### Calculated net spin moment per atom, degree of spin polarisation near the Fermi level and density of states near the Fermi level for crystals of three elements

Here we have 10 crystals of three elements, and the table gives their net spin moment per atom, degree of spin polarisation near the Fermi level and density of states near the Fermi level as we calculate them with TPSS in VASP. We don't relax the structures in these runs. That step uses r2SCAN, a different method, and happens first. Unlike the other columns, the mean atomic mass follows from the formula rather than from the calculations.

\begin{tabular}{lrrrr}
\hline
crystal & net moment per atom (μB) & mean atomic mass (u) & degree of spin polarisation (\%) & DOS within 0.2 eV of the Fermi level (states/eV per atom) \\
\hline
TiTaO4 (I-4m2) & 0.13 & 48.8 & 88.5 & 0.64 \\
VPb2O4 (I4/mmm) & 0.14 & 75.6 & 91.7 & 0.27 \\
TiBO3 (R-3c) & 0.20 & 21.3 & 100.0 & 0.61 \\
HfTiF6 (Fm-3m) & 0.25 & 42.5 & 100.0 & 0.75 \\
LiNiO2 (R-3m) & 0.25 & 24.4 & 100.0 & 0.56 \\
Sr2CrO4 (I4/mmm) & 0.29 & 41.6 & 99.7 & 0.40 \\
Y3CoO6 (P-62m) & 0.33 & 42.2 & 84.5 & 0.57 \\
LiCu2F6 (P321) & 0.33 & 27.6 & 99.5 & 0.25 \\
AlFe3C (Pm-3m) & 0.70 & 41.3 & 14.2 & 0.85 \\
BiFeO3 (R3m) & 0.96 & 62.6 & 49.8 & 0.48 \\
\hline
\end{tabular}

In this table, density of states near the Fermi level and degree of spin polarisation near the Fermi level don't track each other in any clear way. The 3 crystals that contain titanium have a mean density of states near the Fermi level of 0.67 states/eV per atom, and the others have one of 0.48 states/eV per atom.